Computed maximum zone-centre phonon frequency without LO shift, band gap and mean nearest-neighbour distance for crystals that contain oxygen

I ran optB88-vdW calculations in SIESTA for 9 crystals that contain oxygen, and the table below gives the maximum zone-centre phonon frequency without LO shift, band gap and mean nearest-neighbour distance that came out of them. Unlike the other columns, the mean atomic mass was not calculated but simply taken from the formula.

```
crystal                    max. phonon at Γ, no LO shift (cm⁻¹)  mean atomic mass (u)  band gap (eV)  mean nearest-neighbour distance (Å)
WSeO (P-6m2)                                                659                 92.94          0.000                                2.336
In2CO (P3m1)                                                503                 64.41          0.000                                2.227
IrO2 (rutile)                                               737                 74.74          0.000                                1.972
TaPbO3 (cubic perovskite)                                   542                 87.23          0.000                                2.207
TiSiO4 (Cmmm)                                               842                 23.32          1.062                                1.844
HfPbO3 (P4mm)                                               559                 86.74          2.371                                2.171
NbAlPb2O6 (Fm-3m)                                           786                 63.03          2.602                                2.125
TiC2O6 (C222)                                              1211                 18.65          2.609                                1.437
LuYO3 (P3m1)                                                510                 62.37          4.186                                2.255
```

- With a band gap of 2.602 eV, NbAlPb2O6 is almost level with TiC2O6 at 2.609 eV, but the mean atomic mass is 63.03 u for NbAlPb2O6 and 18.65 u for TiC2O6.
- The mean atomic mass tends to move opposite to the band gap, in the sense that crystals whose band gap is larger mostly have a lower mean atomic mass.
- HfPbO3 and In2CO go against the trend. With a band gap of 2.371 eV, HfPbO3 lies above In2CO at 0.000 eV, while its mean atomic mass is higher, at 86.74 u against 64.41 u.